Here we look at 11 silver-doped crystals. Their distance to the site's neighbours and density of states near the Fermi level were calculated in the unnamed plane-wave code with HSE06, and the table below shows the results.

| crystal | crystal structure | defect | mean distance to neighbours (Å) | DOS within 0.4 eV of the Fermi level (states/eV per atom) |
|---|---|---|---|---|
| Mo | bcc | Ag-doped, cell of 32 atoms | 2.7870 | 0.5 |
| NiSi2 | fluorite | Ag-doped, cell of 24 atoms | 2.4726 | 0.2 |
| In2Au | antifluorite | Ag-doped, cell of 24 atoms | 2.8868 | 0.3 |
| Ta2Si | I4/mcm | Ag-doped, cell of 24 atoms | 3.0291 | 0.4 |
| In3Pd2 | P-3m1 | Ag-doped, cell of 30 atoms | 2.9311 | 0.2 |
| Al6Ni3PtRu2 | P4/mmm | Ag-doped, cell of 48 atoms | 2.7808 | 0.2 |
| AlPt | P2_13 | Ag-doped, cell of 32 atoms | 2.6846 | 0.1 |
| V | bcc | Ag-doped, cell of 54 atoms | 2.7351 | 1.1 |
| Bi | R-3m | Ag-doped, cell of 32 atoms | 3.1924 | 0.2 |
| InPt7 | Fm-3m | Ag-doped, cell of 32 atoms | 2.8006 | 0.8 |
| Ti2Pd | I4/mmm | Ag-doped, cell of 27 atoms | 2.7823 | 0.5 |

- The distance to the site's neighbours ranges from 2.4726 Å for Ag-doped NiSi2 up to 3.1924 Å for Ag-doped Bi.
- The distance to the site's neighbours and the density of states near the Fermi level do not appear to be related in any clear way for these crystals.
- In distance to the site's neighbours, Ag-doped Al6Ni3PtRu2 and Ag-doped InPt7 hardly differ (2.7808 Å against 2.8006 Å). In density of states near the Fermi level, however, they do: 0.2 states/eV per atom for Ag-doped Al6Ni3PtRu2, 0.8 states/eV per atom for Ag-doped InPt7.